### Computed band gap and mean nearest-neighbour distance for a set of sheets that contain oxygen

The following table gathers calculated values of the band gap and mean nearest-neighbour distance for 10 sheets that contain oxygen. All of them come from PBEsol calculations carried out in Quantum ESPRESSO.

```
crystal                                 form  band gap (eV)  mean nearest-neighbour distance (Å)
Tl2O        turned 180°, Tl over a deeper Tl          0.793                                2.518
WMoS3O                          single layer          1.502                                2.223
ZrHfO4                          single layer          4.542                                2.091
ZrTiSeS3O2                      single layer          0.616                                2.061
TiVO4                           single layer          0.000                                1.933
ScAlO3                          single layer          2.256                                1.901
LiIO4                           single layer          2.568                                1.827
ZrMo2O8                         single layer          3.281                                1.781
MnFeP2O6                        single layer          0.000                                1.682
LiClO4                          single layer          6.060                                1.552
```

The band gap does not follow the mean nearest-neighbour distance in any recognisable way across this set.